# Band gap and effective electron mass of crystals that contain oxygen

The band gap and effective electron mass of 8 crystals that contain oxygen were calculated with VASP at the rSCAN level and are collected in the table. The crystal structures had been relaxed beforehand with PBEsol.

| crystal | structure | band gap (eV) | electron mass (mₑ) |
|---|---|---|---|
| KNa3Br2O | Immm | 1.82 | 0.36 |
| Sr2TiPbO6 | I4/m | 2.14 | 0.39 |
| SnSiO4 | F-43m | 3.68 | 0.50 |
| Mg3SeO6 | R-3 | 3.07 | 0.54 |
| SiCO4 | F-43m | 6.26 | 0.65 |
| Na3LiNb4O12 | R3 | 3.33 | 1.06 |
| NaLi3Nb4O12 | R3 | 3.70 | 1.52 |
| ScAl2FeO6 | P-3m1 | 1.21 | 2.20 |

Knowing the band gap of a crystal here says little about its effective electron mass. SnSiO4 and NaLi3Nb4O12 have nearly the same band gap (3.68 eV and 3.70 eV) but clearly different effective electron masses (0.50 mₑ and 1.52 mₑ).